The density, electron–phonon coupling constant, formation energy and phonon-limited resistivity at 300 K of 11 crystals that contain indium were obtained from r2SCAN calculations performed with the unnamed code and are collected in the table.

```
crystal           density (g/cm³)  electron–phonon coupling λ  formation energy (eV/atom)  resistivity from phonons at 300 K (μΩ cm)
Ti2In (P6_3/mmc)             6.34                         0.8                     -0.1908                                      78.48
TiIn (Pmma)                  7.06                         0.4                     -0.1811                                      37.43
InCd2N (R-3m)                7.82                         0.7                      0.3345                                      42.73
In2Ag (P4/mmm)               8.15                         0.5                     -0.0469                                      10.85
In3Ni2Cu (Cmmm)              8.36                         0.2                     -0.1812                                       7.44
In3Ni2 (P-3m1)               8.71                         0.2                     -0.2166                                       7.15
In2Ni6C (Fm-3m)              9.28                         0.3                     -0.1217                                      18.63
InNi2Cu (I4/mmm)             9.51                         0.1                     -0.0641                                       4.55
InPd7 (Fm-3m)               11.58                         0.3                     -0.2545                                      15.80
InAu5 (R32)                 16.82                         0.5                     -0.0955                                       9.79
InPt7 (Fm-3m)               19.56                         0.4                     -0.2171                                      15.70
```

Where the electron–phonon coupling constant is larger, the phonon-limited resistivity at 300 K is mostly higher too. Not every pair fits. For InAu5 the electron–phonon coupling constant is 0.5 and the phonon-limited resistivity at 300 K is 9.79 μΩ cm. For In2Ni6C they are 0.3 and 18.63 μΩ cm. The phonon-limited resistivity at 300 K of InAu5 is lower, although its electron–phonon coupling constant is larger. For In2Ag relative to TiIn, too, the tendency is not observed. With 0.5 against 0.4, the electron–phonon coupling constant of In2Ag is larger, whereas its phonon-limited resistivity at 300 K of 10.85 μΩ cm is lower than the value of 37.43 μΩ cm found for TiIn. When the crystals are divided according to whether they contain nickel, mean phonon-limited resistivities at 300 K of 9.44 μΩ cm (for the 4 that do) and 30.11 μΩ cm (for the others) are found. Of all entries, Ti2In has the highest phonon-limited resistivity at 300 K and InNi2Cu the lowest, with 78.48 μΩ cm and 4.55 μΩ cm respectively.